Calculated band gap and electron affinity for sheets that contain zirconium

The table lists band gap and electron affinity for 10 sheets that contain zirconium, calculated with PBE+D3(BJ) in VASP 6.6.1.

```
crystal,form,band gap (eV),electron affinity (eV)
ZrHfSe4,4 layers,0.2,5.21
ZrHf2Se6,4 layers,0.3,5.16
ZrHf4Se10,2 layers,0.4,5.08
ZrPtSn2Se8,2 layers,0.4,5.32
ZrHf2Se3S3,single layer,0.7,5.10
ZrCl2,3 layers,0.8,3.09
ZrS2,3 layers,1.0,5.39
Zr2HfS6,single layer,1.1,5.25
ZrHfSn2S8,2 layers,1.2,5.33
ZrBrN,"parallel, Br over Zr",1.6,4.61
```

No clear connection between electron affinity and band gap can be seen among these crystals. Of all the entries, ZrBrN reaches the largest band gap and ZrHfSe4 the smallest, with 1.6 eV and 0.2 eV respectively.